## Crystals with the zinc-blende structure compared by effective electron mass, lattice parameter a and minimum direct gap

Below are 6 crystals with the zinc-blende structure with their effective electron mass, lattice parameter a and minimum direct gap, as calculated using VASP 6.6.1 with r2SCAN+D3(BJ). Mean atomic mass in the table comes from the chemical formula, not from the calculations.

| crystal | mean atomic mass (u) | electron mass (mₑ) | a (Å) | minimum direct gap (eV) |
|---|---|---|---|---|
| CdTe | 120 | 0.092 | 6.5223 | 1.2 |
| GaAs | 72 | 0.056 | 5.6406 | 1.1 |
| ZnSe | 72 | 0.128 | 5.6344 | 1.9 |
| AlAs | 51 | 0.311 | 5.6517 | 2.8 |
| ZnS | 49 | 0.199 | 5.3592 | 2.8 |
| BAs | 43 | 0.286 | 4.7667 | 3.5 |

- At the top of the effective electron mass range sits AlAs with 0.311 mₑ. At the bottom is GaAs with 0.056 mₑ.
- Minimum direct gap and effective electron mass tend to rise together here, with some exceptions.
- Against the tendency, BAs shows a larger minimum direct gap than AlAs (3.5 eV vs. 2.8 eV), while its effective electron mass is smaller (0.286 mₑ vs. 0.311 mₑ).
- Each step in BAs 0.286 mₑ, AlAs 0.311 mₑ, GaAs 0.056 mₑ swaps one element for a heavier member of the same group, and effective electron mass follows no single direction.